Results for crystals that contain platinum: calculated elastic constant C11, density, elastic constant C12 and Young's modulus

For each of 13 crystals that contain platinum, the elastic constant C11, density, elastic constant C12 and Young's modulus given in the table were obtained from CHGNet 0.3.0 calculations carried out with the chgnet package.

| crystal | structure | C11 (GPa) | density (g/cm³) | C12 (GPa) | Young's modulus (GPa) |
|---|---|---|---|---|---|
| AuPt | P4/mmm | 264.2 | 19.23 | 184.8 | 76.4 |
| Pt3Pb | Cu3Au type | 199.9 | 18.64 | 171.6 | 60.9 |
| ZnPt3 | Cu3Au type | 237.0 | 17.75 | 194.5 | 82.5 |
| GaPt3 | Cu3Au type | 232.6 | 17.70 | 199.3 | 42.1 |
| InPt3 | Cu3Au type | 198.0 | 17.49 | 177.4 | 56.7 |
| MnPt3 | Cu3Au type | 169.2 | 17.45 | 143.7 | 62.5 |
| Pt3Sn | Cu3Au type | 249.1 | 17.44 | 222.7 | 39.4 |
| AlPt3 | Cu3Au type | 235.2 | 16.81 | 182.6 | 82.5 |
| PtRu2 | CdI2 type | 371.4 | 15.06 | 218.7 | 185.2 |
| PtSn2 | fluorite | 109.9 | 10.38 | 86.2 | 9.9 |
| PtTeS | F-43m | 46.3 | 7.89 | 24.5 | 28.0 |
| Be5Pt | F-43m | 209.0 | 7.45 | 128.9 | 127.5 |
| Cs2AuPtF6 | Fm-3m | 41.7 | 6.50 | 41.0 | 5.8 |

The highest Young's modulus in the table belongs to PtRu2, with 185.2 GPa. At the other end of the range lies Cs2AuPtF6, with 5.8 GPa. A positive relation between elastic constant C11 and Young's modulus is apparent. Crystals whose elastic constant C11 is higher generally have a higher Young's modulus, though not in every case.

One departure from the trend concerns Pt3Sn and MnPt3. With 249.1 GPa against 169.2 GPa, Pt3Sn has the higher elastic constant C11, but its Young's modulus (39.4 GPa) is lower than that of MnPt3 (62.5 GPa). AuPt and Be5Pt likewise do not follow the tendency. AuPt shows the higher elastic constant C11, 264.2 GPa compared with 209.0 GPa for Be5Pt, but its Young's modulus, 76.4 GPa, is lower than the 127.5 GPa of Be5Pt.